### Point defects in crystals that contain silicon, maximum shift of a host atom, outward shift of the neighbours, maximum gap near the Fermi level and maximum atomic spin moment

Listed below are the maximum shift of a host atom, outward shift of the neighbours, maximum gap near the Fermi level and maximum atomic spin moment of 6 point defects in crystals that contain silicon, as calculated with PBEsol in the unnamed code.

| crystal | crystal structure | defect | max. shift of a host atom (Å) | mean outward shift of neighbours (Å) | max. gap near the Fermi level (eV) | max. spin moment of an atom (μB) |
|---|---|---|---|---|---|---|
| Tl2SiF6 | Fm-3m | F vacancy, cell of 35 atoms | 0.13 | 0.13 | 3.606 | 0.05 |
| Si3Ge3N8 | P-6 | Si vacancy, cell of 41 atoms | 0.21 | 0.08 | 2.466 | 0.65 |
| Si2N2O | Cmc2_1 | Si vacancy, cell of 29 atoms | 0.24 | 0.09 | 4.205 | 0.57 |
| Mg2HfSiO6 | R3 | Mg-on-Si antisite, cell of 40 atoms | 0.25 | 0.21 | 4.888 | 0.15 |
| Cd2SiGeO6 | R3 | Cd-on-Ge antisite, cell of 40 atoms | 0.28 | 0.21 | 1.379 | 0.21 |
| SiGe5N8 | Cc | Ge vacancy (site 3 of 5), cell of 27 atoms | 0.29 | 0.09 | 1.779 | 0.58 |

Splitting the table helps here: the 3 crystals that contain nitrogen have an average outward shift of the neighbours of 0.09 Å, the other crystals one of 0.18 Å. On the whole, a larger maximum atomic spin moment tends to come with a smaller outward shift of the neighbours. The Cd-on-Ge antisite in Cd2SiGeO6 and the F vacancy in Tl2SiF6 go against this tendency. With a maximum atomic spin moment of 0.21 μB, the Cd-on-Ge antisite in Cd2SiGeO6 is above the F vacancy in Tl2SiF6 (0.05 μB), while the outward shift of the neighbours of the Cd-on-Ge antisite in Cd2SiGeO6, 0.21 Å, is larger than that of the F vacancy in Tl2SiF6, 0.13 Å.